**Results for crystals that contain silicon: calculated band gaps**

Listed below are the band gaps of 10 crystals that contain silicon, as obtained from calculations at the RPBE level with ABINIT. The calculations were performed on structures that had been relaxed with PBEsol beforehand. Unlike the other columns, the mean atomic mass is not a result of the calculations but is obtained from the formula of each crystal.

```
crystal      structure  mean atomic mass (u)  band gap (eV)
ZrSi3O8             C2                 25.29          5.474
Si3GeO8           Pmmm                 23.74          3.981
Si7Ge             Pmm2                 33.65          0.583
Si7Sn             Pmm2                 39.41          0.327
Si3Sn              R3m                 50.74          0.219
SiSn             I-4m2                 73.40          0.000
WMoSi4              P2                 65.36          0.000
Ti2CoNi3Si6       Amm2                 41.60          0.000
TaSi             I-4m2                104.52          0.000
MoSiC2           P-4m2                 37.01          0.000
```

An inverse relation between mean atomic mass and band gap is apparent. Crystals whose mean atomic mass is higher generally have a smaller band gap, though not in every case. An exception is Si3Sn. Its mean atomic mass (50.74 u) is higher than that of MoSiC2 (37.01 u), yet its band gap, 0.219 eV, is larger than the 0.000 eV of MoSiC2.